The table that follows gathers 11 crystals that contain boron together with their band gap and maximum zone-centre phonon frequency without LO shift. The values are not measured but calculated, with LDA as implemented in Quantum ESPRESSO 7.5.

```
crystal    structure  band gap (eV)  max. phonon at Γ, no LO shift (cm⁻¹)
BN          wurtzite           4.99                                1133.8
InBN2          P-4m2           0.91                                 897.8
Ga2BP3          P3m1           0.68                                 728.2
BP       zinc blende           1.15                                 820.3
KLi2BN2       I4/mmm           3.52                                1721.2
LaSc3B         Pm-3m           0.00                                 443.9
HfBN2Cl        I-4m2           2.90                                1682.1
GaBAsN         P-6m2           0.55                                 943.5
BN       zinc blende           4.46                                1067.6
ZrBN2Cl        I-4m2           2.58                                1669.8
GaBP2          P-4m2           0.17                                 684.0
```

There is a tendency, though not a strict one, for the band gap to increase with the maximum zone-centre phonon frequency without LO shift. A counterexample: KLi2BN2 (maximum zone-centre phonon frequency without LO shift 1721.2 cm⁻¹, band gap 3.52 eV) and BN (wurtzite) (maximum zone-centre phonon frequency without LO shift 1133.8 cm⁻¹, band gap 4.99 eV). The maximum zone-centre phonon frequency without LO shift of KLi2BN2 is higher, yet its band gap is smaller. Of the crystals in the table, BN (wurtzite) has the largest band gap, 4.99 eV, and LaSc3B the smallest, 0.00 eV.